Point defects in crystals that contain rubidium: maximum shift of a host atom and defect formation energy

VASP 6.6.1 calculations with r2SCAN give the maximum shift of a host atom and defect formation energy of the 12 point defects in crystals that contain rubidium listed here.

```
crystal      crystal structure                                              defect  max. shift of a host atom (Å)  defect formation energy (eV)
RbLuO2                    R-3m                    H interstitial, cell of 29 atoms                          0.204                           2.7
Rb4Ni3Pd3S8                 C2   Ni-on-Pd antisite (site 3 of 3), cell of 36 atoms                          0.140                          -0.1
Rb2Sn2O3                  R-3m                         O vacancy, cell of 27 atoms                          0.225                           4.3
Rb2WCl6                  Fm-3m                   Rb interstitial, cell of 37 atoms                          1.959                           0.0
CsRbPdCl6                F-43m                        Cl vacancy, cell of 35 atoms                          0.172                           1.1
Rb3TaO8                  I-42m           O vacancy (site 1 of 2), cell of 23 atoms                          0.803                           0.0
RbIn6Au4                 P-6m2  Au-on-In antisite (11-fold site), cell of 33 atoms                          0.128                           0.3
CsRbH2                  P4/mmm                 Rb-on-Cs antisite, cell of 32 atoms                          0.060                           0.1
RbNbO3                    Amm2          O vacancy (next to 1 Nb), cell of 29 atoms                          0.496                           5.4
Rb3NbO8                  I-42m                   Rb interstitial, cell of 25 atoms                          0.919                           0.3
Rb                         hcp                   Rb interstitial, cell of 37 atoms                          0.703                           0.6
RbNiCl3               P6_3/mmc                        Cl vacancy, cell of 29 atoms                          0.152                           2.6
```

No clear trend links the defect formation energy to the maximum shift of a host atom for these crystals.

The defects are neutral, and their energies refer to atoms exchanged with the pure elements.